Table of computed density, volume per atom and band gap for crystals of four elements

Below we give the density, volume per atom and band gap for 15 crystals of four elements, as calculated with PBE+D3(BJ) in SIESTA 5.4.2. The mean atomic mass does not come from the calculations but follows directly from the formula.

\begin{tabular}{lrrrr}
\hline
crystal & density (g/cm³) & volume per atom (Å³) & mean atomic mass (u) & band gap (eV) \\
\hline
ZnCdP2S6 (C2) & 3.472 & 20.667 & 43.2 & 2.04 \\
CaZn6CdS8 (P-42m) & 3.838 & 21.665 & 50.1 & 2.13 \\
CaZnSi2O6 (C2/c) & 3.844 & 11.129 & 25.8 & 4.25 \\
Mg7PbTe2Se6 (Amm2) & 3.872 & 29.654 & 69.1 & 1.98 \\
Mg2Al3GaO8 (R-3m) & 3.914 & 9.916 & 23.4 & 4.32 \\
Al2Ga2As3N (Cm) & 4.524 & 19.829 & 54.0 & 0.00 \\
AlGaSbAs (P3m1) & 4.599 & 26.485 & 73.3 & 0.00 \\
MgZnCd2Se4 (Amm2) & 4.853 & 26.963 & 78.8 & 1.18 \\
BaNa2SnO4 (C2/m) & 4.881 & 15.566 & 45.8 & 1.48 \\
Si2GeSn3N8 (Pm) & 5.080 & 13.938 & 42.6 & 1.08 \\
LuAl2GaO6 (C2/m) & 5.619 & 11.663 & 39.5 & 3.25 \\
BaAgTeF (P4/nmm) & 6.648 & 24.466 & 97.9 & 1.77 \\
ZnHgTeSe (P3m1) & 6.705 & 29.259 & 118.1 & 0.00 \\
CdHgTeSe (Pmm2) & 6.713 & 32.129 & 129.9 & 0.00 \\
LuCuIN (P3m1) & 7.903 & 19.932 & 94.9 & 1.32 \\
\hline
\end{tabular}

CdHgTeSe has the largest volume per atom in the table (32.129 Å³), and Mg2Al3GaO8 has the smallest volume per atom (9.916 Å³). A higher mean atomic mass mostly goes with a larger volume per atom in this set. BaAgTeF and Mg7PbTe2Se6 illustrate a departure: the mean atomic mass is 97.9 u for BaAgTeF and 69.1 u for Mg7PbTe2Se6, but the volume per atom of BaAgTeF (24.466 Å³) is smaller than that of Mg7PbTe2Se6 (29.654 Å³). The 4 crystals that contain oxygen have a mean volume per atom of 12.069 Å³, and the remaining ones a mean volume per atom of 24.090 Å³.